Films with (100) faces, with calculated mean nearest-neighbour distance and surface energy

This entry gives mean nearest-neighbour distance and surface energy for 18 films with (100) faces. The values come from EAM calculations in LAMMPS.

```
crystal       crystal structure    film  mean nearest-neighbour distance (Å)  surface energy (J/m²)
Ni3Pd2(100)                C2/m  11.0 Å                               2.5129                   1.83
TaW(100)                   Cmmm  11.3 Å                               2.7598                   2.65
TaPd8(100)               I4/mmm   4.1 Å                               2.6760                   1.66
FeNi(100)                P4/nmm   7.3 Å                               2.4162                   1.98
TaAl2Ni(100)              I-4m2   7.6 Å                               2.6723                   1.31
ReW4(100)                  C2/m  19.4 Å                               2.6754                   2.92
W2Mo3(100)                 C2/m  10.5 Å                               2.7136                   2.59
Fe3Co(100)                 Pmma   4.0 Å                               2.4391                   1.60
NiCu5(100)                 C2/m   6.1 Å                               2.5197                   1.46
ZrTi(100)                  Pmmn   7.6 Å                               2.9749                   1.56
Fe3Ni2(100)                C2/m   5.8 Å                               2.3891                   1.94
Al2Ni(100)                 C2/m   6.3 Å                               2.5579                   1.61
TaMo(100)                  Cmmm   8.1 Å                               2.7463                   2.49
AlCu(100)                  C2/m  11.3 Å                               2.5385                   1.37
TiMo(100)                  Cmmm   9.5 Å                               2.7568                   2.02
NiPd(100)                  C2/m   4.3 Å                               2.5317                   1.56
Ni2Cu5(100)                C2/m   4.0 Å                               2.4742                   2.62
TiW(100)                   Cmmm   7.9 Å                               2.7593                   2.25
```

In this table, surface energy and mean nearest-neighbour distance show no clear relation. The largest mean nearest-neighbour distance is that of ZrTi(100), at 2.9749 Å. The smallest mean nearest-neighbour distance is that of Fe3Ni2(100), at 2.3891 Å.